Calculated values of elastic constant C12, transverse speed of sound, shear modulus and minimum optical phonon frequency for crystals of space group P6_3mc

I computed the elastic constant C12, transverse speed of sound, shear modulus and minimum optical phonon frequency of 11 crystals of space group P6_3mc at the PET-OMat-S level with UPET 0.3.1, and the table below summarizes the values.

| crystal | C12 (GPa) | transverse speed of sound (km/s) | shear modulus (GPa) | min. optical phonon at Γ (cm⁻¹) |
|---|---|---|---|---|
| VGaC2 | 136.04 | 3.19 | 49.8 | 69.8 |
| AlGaInN3 | 95.30 | 3.96 | 86.2 | 58.2 |
| SnC | 67.72 | 3.69 | 89.2 | 78.9 |
| AlGaInP3 | 46.96 | 3.27 | 39.8 | 38.9 |
| Na6MnO4 | 40.73 | 2.74 | 20.5 | 74.6 |
| AlGaInAs3 | 39.94 | 2.61 | 32.2 | 30.8 |
| Ge3Pb | 31.48 | 1.96 | 23.6 | 26.6 |
| AlGaInSb3 | 31.23 | 2.16 | 23.1 | 23.8 |
| HgZnTe2 | 29.36 | 1.56 | 15.8 | 19.5 |
| LiMgSb | 28.31 | 2.18 | 16.4 | 55.3 |
| AlGa2Bi3 | 25.11 | 1.73 | 19.4 | 19.3 |

There is a general tendency for the elastic constant C12 to be higher when the shear modulus is higher. This does not hold for SnC and VGaC2. Although the shear modulus of SnC is higher (89.2 GPa compared with 49.8 GPa), its elastic constant C12 of 67.72 GPa is lower than the 136.04 GPa of VGaC2. I obtain the highest shear modulus for SnC, with 89.2 GPa, and the lowest for HgZnTe2, with 15.8 GPa.